This table summarises the lattice parameter c, density, density of states near the Fermi level and Young's modulus of 6 crystals of space group Pmm2 that contain tin. The values are not measured but were calculated with PBEsol in VASP 6.6.1.

```
crystal    c (Å)  density (g/cm³)  DOS within 0.2 eV of the Fermi level (states/eV per atom)  Young's modulus (GPa)
CdSnTeSe    4.43             6.57                                                       0.14                     51
HgSnTeSe    4.38             7.95                                                       0.22                     43
CuAg5Sn2    5.10             9.97                                                       0.28                     76
NiAg5Sn2    5.15            10.10                                                       0.34                     85
ZnAg6Sn     5.01            10.11                                                       0.33                     76
Ag3Pd3Sn2   4.97            10.93                                                       0.39                     91
```

Crystals with a higher Young's modulus tend, on the whole, to have a higher density of states near the Fermi level as well. CdSnTeSe departs from this tendency. Its Young's modulus is higher than that of HgSnTeSe (51 GPa against 43 GPa), yet its density of states near the Fermi level is lower (0.14 states/eV per atom against 0.22 states/eV per atom). Within this set, the highest Young's modulus belongs to Ag3Pd3Sn2 (91 GPa), while the lowest Young's modulus is found for HgSnTeSe (43 GPa).